Table of band gap and formation energy for crystals of space group P2_1/c that contain oxygen

Listed below are 13 crystals of space group P2_1/c that contain oxygen with their band gap and formation energy. All values were calculated with PBEsol in GPAW 26.7.0.

```
crystal,band gap (eV),formation energy (eV/atom)
KAgO2,0.6,-0.6477
ZnCdSe2O6,3.3,-1.0532
Zn3Sb2O8,1.1,-1.3157
VRuO4,0.0,-1.5787
KHSO4,5.7,-1.6388
RbHSO4,5.7,-1.6415
CsHSO4,5.7,-1.6576
CaMgO4,3.5,-1.8561
SrSnO2,1.5,-2.0947
ZrSnO4,2.7,-2.5871
TiVO4,0.0,-2.7048
LuScAl2O6,3.0,-3.1171
Sr2HfNbO6,0.0,-3.1442
```

Within this table, the formation energy gives no clear indication of the band gap.